## Films that contain tungsten: work function and density of states near the Fermi level

Here we look at 12 films that contain tungsten. Their work function and density of states near the Fermi level were calculated in VASP 6.6.1 with PBEsol, and the table below shows the results. The crystal structures used here had been relaxed beforehand with PBE.

| crystal | crystal structure | film | work function (eV) | DOS within 0.2 eV of the Fermi level (states/eV per atom) |
|---|---|---|---|---|
| WO2(001) | P4_2/mnm | 4.1 Å | 3.3 | 0.29 |
| Hf5Nb3W2C10(11-20) | – | 8 Å, W at the surface | 3.9 | 0.34 |
| TaW2N3(10-10) | P-62c | 13.0 Å | 4.4 | 0.51 |
| TiWN2(10-10) | P-3m1 | 4.9 Å | 4.3 | 0.52 |
| TaWSi2GeC(100) | – | 8 Å, C at the surface | 4.6 | 0.53 |
| W2Si3Ge(010) | Amm2 | 11.5 Å | 4.4 | 0.57 |
| NbWSi2Ge2(010) | Amm2 | 9.4 Å | 4.3 | 0.58 |
| WSiGe(001) | Cmcm | 11.6 Å | 4.5 | 0.63 |
| TaWSi4(100) | Cmmm | 4.6 Å | 4.5 | 0.87 |
| TaW2(10-10) | CdI2 type | 7.9 Å | 4.4 | 0.99 |
| NbW(010) | Cmme | 6.9 Å | 4.8 | 1.00 |
| WMo3Si8(010) | Immm | 3.9 Å | 4.5 | 1.16 |

On the whole, the density of states near the Fermi level rises along with the work function: where the work function is larger, the density of states near the Fermi level is usually higher too. Not every pair follows the trend. Compare TaWSi2GeC(100) and TaW2(10-10): the work function is 4.6 eV for TaWSi2GeC(100) and 4.4 eV for TaW2(10-10), while the density of states near the Fermi level is 0.53 states/eV per atom and 0.99 states/eV per atom, so here the density of states near the Fermi level is lower for the crystal whose work function is larger. The density of states near the Fermi level is highest for WMo3Si8(010), at 1.16 states/eV per atom, and lowest for WO2(001), at 0.29 states/eV per atom.